The table below lists the density of states near the Fermi level and work function of 13 films that contain platinum, calculated with WC in SIESTA. All calculations started from structures that had been relaxed with PBEsol.

\begin{tabular}{lrrrr}
\hline
crystal & crystal structure & film & DOS within 0.2 eV of the Fermi level (states/eV per atom) & work function (eV) \\
\hline
Pd2Pt3(001) & C2/m & 4.4 Å & 1.98 & 5.0 \\
AgAuPt2(010) & C2/m & 4.2 Å & 1.22 & 4.8 \\
Fe3Pt(111) & Cu3Au type & 4.2 Å & 1.17 & 4.7 \\
Fe2NiPt(110) & Pmmm & 8.5 Å & 0.84 & 5.0 \\
Fe2PdPt(110) & Pmmm & 6.5 Å & 0.83 & 4.9 \\
CrPtTe2(11-20) & P-3m1 & 6.2 Å & 0.65 & 4.6 \\
GaPt2Sb(100) & Pmn2\_1 & 5.7 Å & 0.56 & 4.7 \\
Y3Ga3Au2Pt4(10-10) & – & 11 Å, Au at the surface & 0.54 & 3.4 \\
Al2Pt(311) & – & 7 Å, Al at the surface & 0.54 & 4.3 \\
Al4Ni3Pt(110) & P4/mmm & 10.2 Å & 0.46 & 4.7 \\
Pt2SiGe(010) & Pmc2\_1 & 12.1 Å & 0.44 & 4.6 \\
Al3NiPt2(311) & – & 7 Å, Ni at the surface & 0.43 & 4.0 \\
SrPtSi(001) & P2\_13 & 6.5 Å & 0.42 & 3.0 \\
\hline
\end{tabular}

The highest density of states near the Fermi level in the table was found for Pd2Pt3(001), at 1.98 states/eV per atom. The lowest density of states near the Fermi level was that of SrPtSi(001), at 0.42 states/eV per atom. In most cases, the crystals with the larger work function also showed the higher density of states near the Fermi level. Comparing Al4Ni3Pt(110) with CrPtTe2(11-20) gave an exception. Al4Ni3Pt(110) had a larger work function, 4.7 eV against 4.6 eV, and still a density of states near the Fermi level that was lower, 0.46 states/eV per atom against 0.65 states/eV per atom.